## Calculated lattice thermal conductivity at 300 K and mean nearest-neighbour distance of crystals of three elements

I've put the lattice thermal conductivity at 300 K and mean nearest-neighbour distance of 7 crystals of three elements into the table below. The figures come from r2SCAN calculations run in the unnamed plane-wave code.

| crystal | lattice thermal conductivity at 300 K (W/(m K)) | mean nearest-neighbour distance (Å) |
|---|---|---|
| Al2Ga3Sb5 (R3m) | 35.26 | 2.66 |
| Al5GaSb6 (P3m1) | 41.60 | 2.67 |
| AlGa3P4 (Amm2) | 52.01 | 2.36 |
| TiGeO4 (Pmc2_1) | 9.02 | 1.81 |
| YVO4 (I4_1/amd) | 9.42 | 1.81 |
| GeSn3O8 (Cmmm) | 29.04 | 1.97 |
| Si3SnO8 (Cmmm) | 23.70 | 1.80 |

The mean nearest-neighbour distance ranges from 1.80 Å for Si3SnO8 up to 2.67 Å for Al5GaSb6. There is a general tendency for the lattice thermal conductivity at 300 K to be higher where the mean nearest-neighbour distance is larger. There are exceptions, such as TiGeO4 compared with Si3SnO8. The mean nearest-neighbour distance is larger for TiGeO4, at 1.81 Å rather than 1.80 Å, and yet the lattice thermal conductivity at 300 K is lower, at 9.02 W/(m K) rather than 23.70 W/(m K).